This table collects calculated band gap and mean nearest-neighbour distance for 9 crystals that contain sodium. The calculations used PBE and were carried out in CP2K. No calculation is needed for the mean atomic mass, which is fixed by the formula.

| crystal | structure | band gap (eV) | mean nearest-neighbour distance (Å) | mean atomic mass (u) |
|---|---|---|---|---|
| BaNaSnBiO6 | F-43m | 0.0 | 2.28 | 58 |
| NaCuSnN2 | P-4m2 | 0.0 | 2.29 | 47 |
| Na4IrO4 | I4/m | 0.0 | 2.09 | 39 |
| Na6TeC | Pmmm | 0.0 | 2.69 | 35 |
| NaNbO3 | P4/mbm | 1.6 | 2.10 | 33 |
| Na2ZnGeO4 | Pmm2 | 0.0 | 2.07 | 31 |
| Na2MoO4 | spinel | 4.3 | 1.98 | 29 |
| NaMnO2 | C2/m | 1.1 | 2.06 | 27 |
| NaCuH2O2 | P-4m2 | 0.0 | 1.40 | 20 |

At 2.69 Å, the mean nearest-neighbour distance of Na6TeC is the largest in the set. The mean nearest-neighbour distance of NaCuH2O2, 1.40 Å, is the smallest. There is a positive tendency: where the mean atomic mass is higher, the mean nearest-neighbour distance is usually larger. One exception is BaNaSnBiO6 compared with Na6TeC. Its mean atomic mass of 58 u exceeds the 35 u of Na6TeC, while its mean nearest-neighbour distance of 2.28 Å is smaller than the 2.69 Å of Na6TeC.